### Computed gap between filled and empty levels and distance to the site's neighbours across point defects in crystals that contain oxygen

For 9 point defects in crystals that contain oxygen, the table gives gap between filled and empty levels and distance to the site's neighbours. The values come from HSE06 calculations that I run in the unnamed plane-wave code.

```
crystal  crystal structure                      defect  gap between filled and empty levels (eV)  mean distance to neighbours (Å)
ZrO2                P2_1/c  Ce-doped, cell of 24 atoms                                      4.04                            2.260
La2O3                P-3m1   V-doped, cell of 45 atoms                                      3.17                            2.554
SrCaO4                  C2  Yb-doped, cell of 54 atoms                                      2.26                            2.456
HfO2                P2_1/c  Rh-doped, cell of 24 atoms                                      2.01                            2.142
Cu2O                 Pn-3m  Re-doped, cell of 24 atoms                                      1.16                            1.858
Ca3GeO               Pm-3m   S-doped, cell of 40 atoms                                      0.53                            2.555
TiO2              I4_1/amd  Zn-doped, cell of 30 atoms                                      0.48                            2.042
BaWO4               I4_1/a  Cs-doped, cell of 24 atoms                                      0.48                            2.991
CdSbO3                  R3  Ga-doped, cell of 40 atoms                                      0.00                            2.127
```

Re-doped Cu2O has the smallest distance to the site's neighbours, 1.858 Å, and Cs-doped BaWO4 the largest, 2.991 Å. Here the gap between filled and empty levels and the distance to the site's neighbours seem unrelated, at least in any way the table makes clear. Nearly the same distance to the site's neighbours, 2.142 Å for Rh-doped HfO2 and 2.127 Å for Ga-doped CdSbO3, comes here with clearly different values of gap between filled and empty levels: 2.01 eV and 0.00 eV.